### Minimum direct gaps for a set of crystals that contain selenium

For 9 crystals that contain selenium, the minimum direct gaps were calculated in Elk at the LDA level and are listed below. Relaxation of the crystal structures had been carried out with r2SCAN+D3(BJ) beforehand. Mean atomic masses were derived from the formulas, not obtained from the calculations.

| crystal | structure | minimum direct gap (eV) | mean atomic mass (u) |
|---|---|---|---|
| InSe | P-6m2 | 0.2 | 96.9 |
| Ga2TeSe | P3m1 | 0.3 | 86.5 |
| CdSe | zinc blende | 0.3 | 95.7 |
| CdSe | wurtzite | 0.4 | 95.7 |
| GaSe | R-3m | 0.6 | 74.3 |
| Sn3Se4S2 | P-3m1 | 0.8 | 81.8 |
| ZrSeS | P3m1 | 1.2 | 67.4 |
| MoSeS | R3m | 1.6 | 69.0 |
| AlSe | C2/m | 1.9 | 53.0 |

The largest minimum direct gap in the table belongs to AlSe (1.9 eV), the smallest to InSe (0.2 eV). Where minimum direct gap is larger, mean atomic mass is usually lower. Against the tendency, CdSe (wurtzite) shows a larger minimum direct gap than Ga2TeSe (0.4 eV vs. 0.3 eV), while its mean atomic mass is higher (95.7 u vs. 86.5 u). The 3 crystals that contain sulfur have a mean minimum direct gap of 1.2 eV. The others average 0.6 eV.